# A table of Fermi velocities for crystals that contain titanium

The table below collects the Fermi velocities for 10 crystals that contain titanium, computed with rev-vdW-DF2 in VASP 6.6.1. For the structures, we used ones already relaxed with PBEsol, a separate method from the one used here. As for the mean atomic mass, that's read straight off the formula rather than computed.

| crystal | structure | mean atomic mass (u) | mean Fermi velocity (×10⁵ m/s) |
|---|---|---|---|
| TiCuO2 | R-3m | 35.85 | 2.99 |
| TiSi | rock salt | 37.98 | 3.48 |
| TiN | rock salt | 30.94 | 7.16 |
| TiRh2W | P4/mmm | 109.38 | 3.91 |
| TiNbSi2 | Immm | 49.24 | 5.43 |
| TiNb | Cmmm | 70.39 | 3.68 |
| Ti2O | CdI2 type | 37.24 | 3.66 |
| TiTaC2 | R-3m | 63.21 | 6.75 |
| TiWPC | R3m | 68.67 | 3.88 |
| TiSe | NiAs type | 63.42 | 2.65 |

Of all the crystals here, TiN gives the highest Fermi velocity, 7.16 ×10⁵ m/s, and TiSe the lowest Fermi velocity, 2.65 ×10⁵ m/s. As for mean atomic mass and Fermi velocity, I can't see a clear link between them in these numbers. A pair worth pointing out is TiTaC2 and TiSe, whose mean atomic mass is nearly equal at 63.21 u and 63.42 u while their Fermi velocity clearly isn't, at 6.75 ×10⁵ m/s and 2.65 ×10⁵ m/s.